For 19 selenium vacancies, the outward shift of the neighbours, maximum shift of a host atom and gap between filled and empty levels were calculated with GFN1-xTB in tblite 0.8.0 and are given in the table.

```
crystal	crystal structure	defect	mean outward shift of neighbours (Å)	max. shift of a host atom (Å)	gap between filled and empty levels (eV)
WSeS	P6_3mc	Se vacancy, cell of 23 atoms	-0.074	0.10	0.234
WMoSe3S	P3m1	Se vacancy (site 2 of 3), cell of 23 atoms	-0.073	0.10	0.168
W2Se3S	P3m1	Se vacancy (site 1 of 3), cell of 23 atoms	-0.075	0.10	0.281
W3MoSe8	Pmm2	Se vacancy (site 1 of 4), cell of 23 atoms	-0.080	0.11	0.198
WMoSe4	P-6m2	Se vacancy (next to 3 W), +0.75% biaxial strain in the (0001) plane, cell of 23 atoms	-0.081	0.11	0.233
ZrSeS	Imma	Se vacancy, cell of 23 atoms	-0.089	0.14	0.159
W4Se3S5	P3m1	Se vacancy (site 3 of 3), cell of 35 atoms	-0.125	0.16	0.795
W3MoSe4S4	P3m1	Se vacancy (site 2 of 4), cell of 35 atoms	-0.127	0.16	0.662
W4Se7S	P3m1	Se vacancy (site 3 of 7), cell of 35 atoms	-0.141	0.18	0.440
W3MoSe6S2	P3m1	Se vacancy (site 3 of 6), cell of 35 atoms	-0.144	0.18	0.414
W2Mo2TeSe7	P3m1	Se vacancy (site 5 of 7), cell of 35 atoms	-0.163	0.20	0.421
WSe2	–	Se vacancy, sheet, cell of 35 atoms	-0.086	0.21	1.319
WMo3Se6S2	P3m1	Se vacancy (site 4 of 6), cell of 35 atoms	-0.185	0.23	0.548
ZrSe2	Pca2_1	Se vacancy (3-fold site), cell of 23 atoms	0.115	0.29	0.000
PtSe2	–	Se vacancy, sheet, cell of 35 atoms	-0.226	0.30	0.665
TiSeS	–	Se vacancy, sheet, cell of 35 atoms	0.373	0.38	0.000
MoSe2	P6_3/mmc	Se vacancy, +3.6% biaxial strain in the (0001) plane, cell of 23 atoms	-0.338	0.40	0.190
TiSe2	–	Se vacancy, sheet, cell of 35 atoms	0.405	0.41	0.000
Ti3SnSe8	–	Se vacancy (next to 3 Ti), sheet, cell of 35 atoms	0.423	0.43	0.000
```

A mean gap between filled and empty levels of 0.000 eV is found for the 3 crystals that contain titanium, compared with 0.420 eV for the rest. Where the gap between filled and empty levels is larger, the outward shift of the neighbours is usually smaller. The Se vacancy in WSe2 does not follow this tendency. Compared with the Se vacancy in MoSe2, it has the larger gap between filled and empty levels (1.319 eV against 0.190 eV), but the larger outward shift of the neighbours (−0.086 Å against −0.338 Å). A further exception is found for the Se vacancy in WSeS and the Se vacancy in ZrSeS: the gap between filled and empty levels of the Se vacancy in WSeS is larger (0.234 eV against 0.159 eV), yet its outward shift of the neighbours is larger than that of the Se vacancy in ZrSeS (−0.074 Å against −0.089 Å).